## Calculated volume per atom and density of crystals that contain tin

Calculations with PBE in the unnamed code supply the volume per atom and density of the 11 crystals that contain tin shown below. The column of mean atomic mass is derived from the chemical formulae rather than from the calculations.

| crystal | structure | volume per atom (Å³) | mean atomic mass (u) | density (g/cm³) |
|---|---|---|---|---|
| SnSe2S4 | Ama2 | 25.1 | 57.84 | 3.834 |
| Ga2SnSe4 | I422 | 26.4 | 82.01 | 5.156 |
| Sn4Se3S | I4/mmm | 27.2 | 92.98 | 5.684 |
| Rb3Sn | Cu3Au type | 53.2 | 93.78 | 2.929 |
| Nb3Sn | I4/mmm | 19.0 | 99.36 | 8.670 |
| Ge3SnTe4 | R3m | 30.0 | 105.88 | 5.868 |
| Sn3As | P6/mmm | 33.8 | 107.76 | 5.298 |
| Sn3Br | Cu3Au type | 28.6 | 109.01 | 6.329 |
| Zr2CdSnTe4 | I-42m | 29.9 | 115.50 | 6.423 |
| SnTe | Pmmm | 31.3 | 123.16 | 6.524 |
| CdSnBi2Te4 | I-42m | 30.6 | 144.94 | 7.862 |

Taken as a whole, the table shows a higher density for crystals whose mean atomic mass is higher. The tendency does not hold for Sn3Br and Nb3Sn. With a mean atomic mass of 109.01 u, Sn3Br lies above Nb3Sn at 99.36 u, yet the density of Sn3Br is lower, with 6.329 g/cm³ against 8.670 g/cm³. The volume per atom of Sn3Br is 28.6 Å³, while that of Nb3Sn is 19.0 Å³. This difference accounts for the lower density of Sn3Br, even though its atoms are heavier. PBE usually gives volumes slightly larger than measured ones, and hence densities that are slightly too low.